Below are calculated values of the band gaps for 12 crystals of space group I4/m that contain oxygen, obtained with PBE in SIESTA. We took structures that had already been relaxed with PBEsol. The mean atomic mass is not a result of the calculations but follows directly from the formula.

| crystal | mean atomic mass (u) | band gap (eV) |
|---|---|---|
| HfRuPb2O6 | 79 | 0.00 |
| Lu2AlBiO6 | 68 | 1.42 |
| Sr2HfSnO6 | 57 | 4.16 |
| Sr2HfRuO6 | 55 | 0.00 |
| Sr2TiPbO6 | 53 | 1.67 |
| Sr2HfTiO6 | 50 | 2.76 |
| Sr2RuSnO6 | 49 | 0.00 |
| Sr2ZrSnO6 | 48 | 4.00 |
| Sr2LiReO6 | 46 | 1.93 |
| La2ScAlO6 | 45 | 3.54 |
| Sr2TiSnO6 | 44 | 3.01 |
| Sr2TiRuO6 | 42 | 0.00 |

Each step down the group increases the band gap, as the series Sr2TiSnO6 3.01 eV, Sr2ZrSnO6 4.00 eV, Sr2HfSnO6 4.16 eV shows. We see no clear connection between the mean atomic mass and the band gap among these crystals. The mean band gap is 0.00 eV among the 4 crystals that contain ruthenium and 2.81 eV among those that do not.